## Minimum optical phonon frequency, bulk modulus and elastic constant C33 in crystals of space group R3m

What follows is a table of minimum optical phonon frequency, bulk modulus and elastic constant C33 for 16 crystals of space group R3m, all of it calculated with PET-OMat-S in UPET 0.3.1.

```
crystal       min. optical phonon at Γ (cm⁻¹)  bulk modulus (GPa)  C33 (GPa)
TiNb3C2N2                               97.09                 275      458.2
ZrWMoC2                                108.36                 219      374.2
Si4GeC5                                131.33                 199      502.4
Ta3V8W                                  88.68                 199      276.4
Ti3TaCo8                                33.82                 186      341.4
FeCo3Ni                                 75.47                 171      346.6
Ga4InN5                                 70.11                 151      337.1
TiNbAl3Ni3                              82.96                 139      245.0
Al3In2P5                                43.04                  72      144.4
AlInAs2                                 52.80                  56      111.2
Al5Sb4As                                38.03                  51      104.5
Mg4Hg4Se3S5                             16.20                  48       76.2
SrMgTeSe                                82.05                  42       74.0
Cu3Ag2BrCl4                             18.02                  40       73.3
Li2MgGe2Pb                              46.41                  37       62.5
Zn2Hg6Te6SeS                            12.38                  37       66.4
```

The highest minimum optical phonon frequency in the table belongs to Si4GeC5, at 131.33 cm⁻¹, and the lowest to Zn2Hg6Te6SeS, at 12.38 cm⁻¹. The minimum optical phonon frequency and the bulk modulus largely move in step: the higher the one, the higher the other, as a rule. The tendency does not hold for SrMgTeSe compared with Ti3TaCo8. Although the minimum optical phonon frequency of SrMgTeSe is higher (82.05 cm⁻¹ against 33.82 cm⁻¹), its bulk modulus, 42 GPa, is lower than the 186 GPa of Ti3TaCo8. Likewise, Li2MgGe2Pb has a higher minimum optical phonon frequency than Mg4Hg4Se3S5 (46.41 cm⁻¹ and 16.20 cm⁻¹), while the bulk modulus of Li2MgGe2Pb, 37 GPa, is lower than the 48 GPa of Mg4Hg4Se3S5. Keep in mind that calculations of this sort leave open whether all of these crystals can be made, and some exist only on paper.